The table below lists layer spacing, mean nearest-neighbour distance, band gap and energy above the bulk for 8 sheets that contain germanium. All values were calculated with LDA in CP2K.

| crystal | form | layer spacing (Å) | mean nearest-neighbour distance (Å) | band gap (eV) | energy above the bulk (J/m²) |
|---|---|---|---|---|---|
| GeAsSe | 3 layers | 5.6788 | 2.3770 | 1.6 | 0.27 |
| LaYGeI2 | 2 layers | 10.5024 | 3.0207 | 0.0 | 0.13 |
| GeSeS | 2 layers | 5.7877 | 2.4489 | 0.0 | 0.23 |
| Tl2GePbTe2 | 2 layers | 12.1469 | 2.7646 | 0.0 | 0.24 |
| GaTlGe2Te2 | 2 layers | 11.7952 | 2.5720 | 0.0 | 0.18 |
| ZnSiGe2Te2 | 2 layers | 10.8723 | 2.4608 | 0.0 | 0.50 |
| GeBi2I2 | 2 layers | 10.3163 | 3.0287 | 0.0 | 0.16 |
| GePbTeC | 2 layers | 8.9321 | 2.2412 | 0.0 | 0.40 |

In most cases, a higher energy above the bulk goes with a smaller mean nearest-neighbour distance. ZnSiGe2Te2 and GeAsSe go against this. ZnSiGe2Te2 has the higher energy above the bulk (0.50 J/m² against 0.27 J/m²), yet its mean nearest-neighbour distance is larger: 2.4608 Å against 2.3770 Å. Grouped by whether they contain tellurium: mean energy above the bulk is 0.33 J/m² for the 4 that do and 0.20 J/m² for those that do not. ZnSiGe2Te2 has the highest energy above the bulk in the table, at 0.50 J/m². LaYGeI2 has the lowest, at 0.13 J/m².